Crystals that contain carbon, density of states near the Fermi level, volume per atom and formation energy

14 crystals that contain carbon, density of states near the Fermi level, volume per atom and formation energy. All values calculated with PBEsol in the unnamed code.

```
crystal,DOS within 0.2 eV of the Fermi level (states/eV per atom),volume per atom (Å³),formation energy (eV/atom)
Hf5Al2C3 (R-3m),0.26,15.50,-0.801
ZrTaCN (R3m),0.30,11.43,-1.227
Zr2CN (Pmmn),0.22,12.28,-1.480
Ti4C3N (R-3m),0.21,9.74,-1.200
HfTiCN (R-3m),0.31,10.76,-1.418
TiTaC2 (P-4m2),0.35,13.31,-0.154
ZrNbCN (I4_1md),0.33,11.48,-1.195
TaWC2 (Pmm2),0.61,10.78,-0.236
TiC (rock salt),0.15,9.89,-0.928
FeRuCS (Pmn2_1),0.69,10.73,0.192
TaNbC2 (C2/m),0.35,10.98,-0.664
Zr3NbC2N2 (R-3m),0.31,11.82,-1.386
TiTaNb2C2 (P3m1),0.72,13.48,-0.594
Ta2CN (Imm2),0.51,10.93,-0.827
```

The formation energy of FeRuCS, 0.192 eV/atom, is the highest in the table. That of Zr2CN, -1.480 eV/atom, is the lowest. In most cases, the higher the density of states near the Fermi level, the higher the formation energy. One exception: HfTiCN, with density of states near the Fermi level 0.31 states/eV per atom, has a formation energy of -1.418 eV/atom, while TiC, with density of states near the Fermi level 0.15 states/eV per atom, has -0.928 eV/atom. So HfTiCN has the higher density of states near the Fermi level but its formation energy is lower.

Calculations of this kind do not determine which crystals can be made. Some of those listed exist only on paper.